**Results for crystals of three elements: volume per atom, density and formation energy**

For 13 crystals of three elements, the table shows the volume per atom, density and formation energy. These were obtained from PBEsol calculations in GPAW. Unlike the other columns, the mean atomic mass comes from the formula alone.

```
crystal    structure  volume per atom (Å³)  density (g/cm³)  mean atomic mass (u)  formation energy (eV/atom)
ZrHfC2        P4/nmm                 12.49            9.761                  73.4                      -0.972
BaAu2Se2      I4/mmm                 23.65            9.677                 137.8                      -0.674
AlIn2P3         Imm2                 23.53            4.111                  58.3                      -0.337
KHS           P2_1/m                 22.06            1.811                  24.1                      -0.801
MnCd2O4       I4/mmm                 11.22            7.265                  49.1                      -1.182
Li2MgSb     P6_3/mmc                 21.66            3.065                  40.0                      -0.351
Mg2WB6        P6/mmm                  9.15            5.997                  33.0                      -0.218
YPd3Ge          P4mm                 17.80            8.971                  96.2                      -0.775
Li3TlSe3       Pm-3m                 23.89            4.589                  66.0                      -0.700
Co4Ni5Mo3     P4/mmm                 11.38            9.934                  68.1                       0.003
Al3AsP2       C222_1                 21.30            2.831                  36.3                      -0.526
YPt4B         P6/mmm                 15.85           15.367                 146.7                      -0.776
MnWC2           Amm2                  8.98           12.149                  65.7                       0.568
```

Crystals with a higher mean atomic mass mostly have a higher density as well. There are exceptions. Compare YPd3Ge with MnWC2. The mean atomic mass is higher for YPd3Ge (96.2 u) than for MnWC2 (65.7 u). Still, the density of YPd3Ge is lower, at 8.971 g/cm³ against 12.149 g/cm³.

The atoms of YPd3Ge occupy more space than those of MnWC2, at 17.80 Å³ against 8.98 Å³ per atom. This outweighs their greater mass. So YPd3Ge is the less dense crystal. Li3TlSe3 and MnWC2 have nearly the same mean atomic mass, 66.0 u and 65.7 u. Their density differs clearly, 4.589 g/cm³ against 12.149 g/cm³. The density is highest for YPt4B, with 15.367 g/cm³. It is lowest for KHS, with 1.811 g/cm³.